**Crystals that contain barium and their calculated band gap and formation energy**

In this experiment the band gap and formation energy of 14 crystals that contain barium were computed with PBE, and VASP 6.6.1 was used for all runs. The table collects the results.

```
crystal,structure,band gap (eV),formation energy (eV/atom)
Ba2TaAlO6,Fm-3m,3.532,-2.987
Ba2ZrO4,I4/mmm,3.106,-3.087
BaNb2V2O11,R-3m,2.163,-2.711
BaTi4Pb3O12,I4mm,1.947,-2.531
BaCaTi2O6,P4/mmm,1.774,-3.092
Ba2SrTi3O9,P4/mmm,1.744,-3.108
BaLi2SnSe4,P-42c,0.729,-1.026
Ba3SrAg8As8,I4/mmm,0.000,-0.481
BaCoCO2,P4/mmm,0.000,-0.549
Ba2CrCuF8,Fmmm,0.000,-2.909
CsBaSb4,Pm,0.000,-0.509
BaZrAl4Si4,P2/m,0.000,-0.187
BaPbSO6,F-43m,0.000,-1.076
BaCuSbF,P4/nmm,0.000,-1.711
```

In most pairs of crystals, the one with the higher formation energy has the smaller band gap. Compare BaLi2SnSe4 with Ba2CrCuF8: although BaLi2SnSe4 has the higher formation energy, −1.026 eV/atom as opposed to −2.909 eV/atom, its band gap (0.729 eV) is larger than that of Ba2CrCuF8 (0.000 eV). The comparison of Ba2TaAlO6 with Ba2SrTi3O9 shows yet another exception of the same kind. With −2.987 eV/atom, Ba2TaAlO6 has the higher formation energy (against −3.108 eV/atom for Ba2SrTi3O9), and still its band gap, 3.532 eV, is larger than the 1.744 eV obtained for Ba2SrTi3O9. For the 3 crystals that contain titanium, the formation energy averages −2.910 eV/atom. The others average −1.567 eV/atom. The formation energy spans from −3.108 eV/atom for Ba2SrTi3O9 to −0.187 eV/atom for BaZrAl4Si4.

Whether each of these crystals can actually be made is not something these calculations answer. Some of them exist only on paper.